Quantum ESPRESSO 7.5 was used to compute the effective hole mass and mean nearest-neighbour distance of 13 crystals of space group I-42d with PBEsol. The table collects the results.

```
crystal  hole mass (mₑ)  mean nearest-neighbour distance (Å)
Zn2SiO4           2.724                                1.735
Cd2GeO4           1.685                                1.897
TiZnN2            0.926                                1.944
TiCdN2            0.901                                2.001
AlCuS2            0.628                                2.268
CuBS2             0.590                                2.013
KGaSe2            0.517                                2.616
B2SeC             0.345                                1.767
MgSiP2            0.338                                2.321
LiGaTe2           0.321                                2.649
AlCuSe2           0.305                                2.393
CdGeP2            0.144                                2.387
CdSiAs2           0.102                                2.430
```

Sort the crystals by effective hole mass, and the mean nearest-neighbour distance mostly falls as you go. Not every crystal fits. TiCdN2 has a larger effective hole mass than B2SeC, 0.901 mₑ against 0.345 mₑ. Yet its mean nearest-neighbour distance is larger, 2.001 Å against 1.767 Å. At the top for effective hole mass stands Zn2SiO4, with 2.724 mₑ. At the bottom stands CdSiAs2, with 0.102 mₑ.